For 12 crystals of space group R3m, we calculated the bulk modulus, elastic constant C13 and elastic constant C33 with PBEsol in GPAW 26.7.0, and the results are gathered in the table below.

| crystal | bulk modulus (GPa) | C13 (GPa) | C33 (GPa) |
|---|---|---|---|
| TaSiC2 | 209.70 | 110.0 | 398.9 |
| TiSiC2 | 189.88 | 102.7 | 371.6 |
| ZnGeN2 | 165.99 | 86.7 | 319.5 |
| ZnHgS2 | 66.82 | 48.9 | 122.4 |
| SnPbSeS | 57.62 | 45.0 | 83.3 |
| AlInP2 | 76.45 | 43.0 | 145.0 |
| Al2AsP | 79.25 | 42.5 | 152.8 |
| Zn2SeS | 71.09 | 42.1 | 130.4 |
| MgPbTeSe | 52.20 | 39.0 | 79.7 |
| In2AsP | 60.88 | 34.3 | 113.0 |
| MgHgTeSe | 42.25 | 27.8 | 61.1 |
| CaSiGe | 60.42 | 25.9 | 125.8 |

The elastic constant C33 ranges from 61.1 GPa for MgHgTeSe up to 398.9 GPa for TaSiC2. There is a general tendency for the bulk modulus to be higher in crystals whose elastic constant C33 is higher. Not every pair follows this. Although CaSiGe has a higher elastic constant C33 than ZnHgS2 (125.8 GPa against 122.4 GPa), its bulk modulus is lower (60.42 GPa against 66.82 GPa). Averaged over the 3 crystals that contain silicon, the elastic constant C33 is 298.8 GPa, compared with 134.1 GPa for the remaining crystals.